Minimum direct gaps for a set of crystals that contain nitrogen

Below are the minimum direct gaps of 10 crystals that contain nitrogen. They come from PBE calculations in Quantum ESPRESSO 7.5. We used structures relaxed with PBEsol. The mean atomic mass is not a calculated result. It follows from the formula.

\begin{tabular}{lrrr}
\hline
crystal & structure & mean atomic mass (u) & minimum direct gap (eV) \\
\hline
MgGeN2 & R3m & 31 & 0.3 \\
Sb3N5 & Cmcm & 54 & 0.4 \\
Ga2InN3 & Cm & 49 & 0.8 \\
Sc5In2N7 & C2/m & 39 & 0.9 \\
ScN & P6\_3/mmc & 29 & 1.1 \\
Sc4GaN5 & I4/m & 32 & 1.4 \\
YScInN3 & Imm2 & 48 & 1.5 \\
Sc2AlN3 & Immm & 26 & 1.6 \\
YInN2 & R-3m & 58 & 2.0 \\
GaInC3N6 & R3c & 28 & 2.1 \\
\hline
\end{tabular}

No clear trend connects the mean atomic mass with the minimum direct gap in this set. The largest minimum direct gap in the table belongs to GaInC3N6 (2.1 eV). The smallest minimum direct gap belongs to MgGeN2 (0.3 eV).